Below: density of states near the Fermi level and Fermi velocity for 16 crystals of three elements, as calculated with LDA in GPAW. Structures used here came from an earlier relaxation with r2SCAN. The mean atomic mass in the table was not calculated in these runs. It follows from the formula.

| crystal | structure | DOS within 0.2 eV of the Fermi level (states/eV per atom) | mean Fermi velocity (×10⁵ m/s) | mean atomic mass (u) |
|---|---|---|---|---|
| VRh2Sn | I4/mmm | 1.0 | 2.088 | 94 |
| HfWN2 | P3m1 | 0.3 | 2.235 | 98 |
| CoPtMo2 | P3m1 | 1.1 | 3.221 | 111 |
| AlAuSe2 | R3m | 0.2 | 3.263 | 95 |
| Ta2NbIr | Heusler | 0.5 | 3.588 | 162 |
| NaHgF2 | R-3m | 0.3 | 3.658 | 65 |
| WSiC2 | P3m1 | 0.3 | 4.671 | 59 |
| VWC2 | P-6m2 | 0.5 | 4.714 | 65 |
| HfTaC2 | P-6m2 | 0.3 | 6.070 | 96 |
| CaMg2Pb | P4/mmm | 0.5 | 6.614 | 74 |
| ScGaPt2 | Heusler | 0.4 | 7.015 | 126 |
| LiGa2Ir | Heusler | 0.4 | 8.128 | 85 |
| LiPd2Sn | Heusler | 0.4 | 8.482 | 85 |
| AgPd2Sn | Heusler | 0.4 | 9.102 | 110 |
| InAgSn | P3m1 | 0.4 | 10.255 | 114 |
| GaInSb2 | C222 | 0.4 | 10.515 | 107 |

The highest Fermi velocity in the table was found for GaInSb2, at 10.515 ×10⁵ m/s. The lowest Fermi velocity was that of VRh2Sn, at 2.088 ×10⁵ m/s. No clear tendency linked the Fermi velocity to the mean atomic mass among these crystals. Averaged over the 3 crystals that contain gallium, the Fermi velocity was 8.553 ×10⁵ m/s, against 5.228 ×10⁵ m/s for the rest.